# Calculated mean nearest-neighbour distance, formation energy and maximum atomic spin moment for crystals of four elements

Below are 10 crystals of four elements with their mean nearest-neighbour distance, formation energy and maximum atomic spin moment, all computed at the PBE+D3(BJ) level using VASP.

| crystal | structure | mean nearest-neighbour distance (Å) | formation energy (eV/atom) | max. spin moment of an atom (μB) |
|---|---|---|---|---|
| VInP2Cl2 | Pm | 2.43 | -0.5089 | 1.749 |
| V2Pt3Se9S | P3m1 | 2.50 | -0.4657 | 1.454 |
| ZrVSe2S2 | Pm | 2.46 | -1.1020 | 1.101 |
| VMo2Se3S3 | P3m1 | 2.42 | -0.8419 | 0.683 |
| ReMoSe2S2 | P3m1 | 2.44 | -0.5382 | 0.479 |
| Nb2ReWS8 | P3m1 | 2.43 | -0.9117 | 0.472 |
| ZrTiBr3Cl3 | P31m | 2.51 | -1.6660 | 0.322 |
| VMoTeS3 | Pm | 2.41 | -0.7949 | 0.279 |
| ScCuAsCl | R3m | 2.45 | -0.6629 | 0.254 |
| TiPt4Te5Se5 | P3m1 | 2.61 | -0.4542 | 0.233 |

- In this set, the maximum atomic spin moment is largest for VInP2Cl2 (1.749 μB) and smallest for TiPt4Te5Se5 (0.233 μB).
- No clear link between maximum atomic spin moment and mean nearest-neighbour distance appears in these data.
- Averaged over the 5 entries that contain vanadium, the maximum atomic spin moment is 1.053 μB. For the rest it is 0.352 μB.